The table lists the elastic constant C11, bulk modulus and longitudinal speed of sound of 11 crystals of three elements, calculated with PBEsol in the unnamed plane-wave code.

| crystal | C11 (GPa) | bulk modulus (GPa) | longitudinal speed of sound (km/s) |
|---|---|---|---|
| W3Mo2C5 (P-6m2) | 715.07 | 394.0 | 7.719 |
| YScN2 (P4/mmm) | 372.42 | 186.5 | 8.460 |
| WGeC2 (P3m1) | 354.05 | 206.1 | 5.954 |
| TiVC (R3m) | 333.82 | 183.1 | 6.843 |
| V2SnC (P6_3/mmc) | 232.40 | 147.6 | 5.922 |
| TiTaGe2 (P4/mmm) | 215.82 | 143.4 | 4.895 |
| Zr2RuB (P6_3/mmc) | 185.06 | 161.5 | 5.385 |
| LiSc2Co (Heusler) | 142.27 | 81.6 | 5.421 |
| SnPb4Se5 (I4/mmm) | 92.24 | 53.6 | 3.432 |
| SnSb2O6 (R3) | 72.89 | 44.9 | 3.541 |
| BaMo3Te3 (P6_3/m) | 72.49 | 56.6 | 3.611 |

The highest bulk modulus in the table belongs to W3Mo2C5, at 394.0 GPa, and the lowest to SnSb2O6, at 44.9 GPa. The elastic constant C11 and the bulk modulus tend to rise together: a higher elastic constant C11 usually goes with a higher bulk modulus. YScN2 departs from this pattern relative to WGeC2. Its elastic constant C11 is higher, 372.42 GPa against 354.05 GPa, while its bulk modulus is lower, 186.5 GPa against 206.1 GPa.